Listed below are the band gap and minimum optical phonon frequency of 18 crystals of space group C222 that contain oxygen. The values were calculated with VASP 6.6.1 at the PBE level.

| crystal | band gap (eV) | min. optical phonon at Γ (cm⁻¹) |
|---|---|---|
| SnC2O6 | 2.1 | −260.4 |
| GeC2O6 | 4.0 | −253.4 |
| Si2CO6 | 5.9 | −141.1 |
| Ge2SnO6 | 2.4 | −110.5 |
| TiC2O6 | 2.7 | −97.9 |
| Si2SnO6 | 3.2 | −79.2 |
| TiGe2O6 | 4.0 | −75.3 |
| HfSi2O6 | 5.0 | −57.6 |
| Ti2GeO6 | 3.7 | −34.1 |
| Hf2GeO6 | 4.3 | −28.9 |
| HfTi2O6 | 3.7 | 14.8 |
| ZrTi2O6 | 3.6 | 14.9 |
| NbSi2O6 | 0.0 | 39.2 |
| MgZn3Cd2O6 | 0.5 | 77.6 |
| ZrHfSi2O8 | 3.6 | 105.1 |
| ZrHfGe2O8 | 2.8 | 106.9 |
| ZrHf3O8 | 4.2 | 111.2 |
| Zr3GeO8 | 3.6 | 111.9 |

The upper end of the band gap range is occupied by Si2CO6 (5.9 eV) and the lower end by NbSi2O6 (0.0 eV). A clear connection between band gap and minimum optical phonon frequency cannot be established from these data.

The occurrence of negative values among the tabulated phonon frequencies corresponds to imaginary modes, from which it is concluded that the structure is not stable in this form.